Results for crystals that contain oxygen: elastic constant C12 and mean nearest-neighbour distance

The following table gives calculated values of the elastic constant C12 and mean nearest-neighbour distance for 14 crystals that contain oxygen. All calculations were carried out with SevenNet-0+D3(BJ) in SevenNet 0.13.0.

```
crystal            C12 (GPa)  mean nearest-neighbour distance (Å)
MgPbO2 (P4mm)          66.24                               2.1003
SiCO4 (F-43m)         172.18                               1.4136
LaNdO3 (P3m1)         124.59                               2.4029
NaNbO3 (R3c)           78.11                               2.0036
MgZnRh4O8 (F-43m)     157.57                               2.0236
ZnSnO2 (I4mm)         103.57                               2.0976
ZrCuTeO6 (P4_2nm)     127.05                               1.9840
K2NiO2 (I4/mmm)        16.54                               2.1126
AlInO3 (R3m)          185.59                               1.9480
MgZnCo4O8 (F-43m)     256.13                               1.9286
Zn2PbO4 (spinel)      130.80                               2.1153
BeO (zinc blende)     172.20                               1.6434
Ba2TiPbO6 (Fm-3m)      70.68                               2.1934
MgZn6O7 (R3m)         107.67                               1.9867
```

The mean nearest-neighbour distance and the elastic constant C12 largely ran against each other: a larger mean nearest-neighbour distance usually came with a lower elastic constant C12. One exception was Zn2PbO4: its mean nearest-neighbour distance was larger than that of NaNbO3 (2.1153 Å against 2.0036 Å), yet its elastic constant C12, 130.80 GPa, was higher than the 78.11 GPa of NaNbO3. LaNdO3 and MgPbO2 also ran against the tendency. LaNdO3 had the larger mean nearest-neighbour distance, 2.4029 Å against 2.1003 Å, but its elastic constant C12 was higher, 124.59 GPa compared with 66.24 GPa.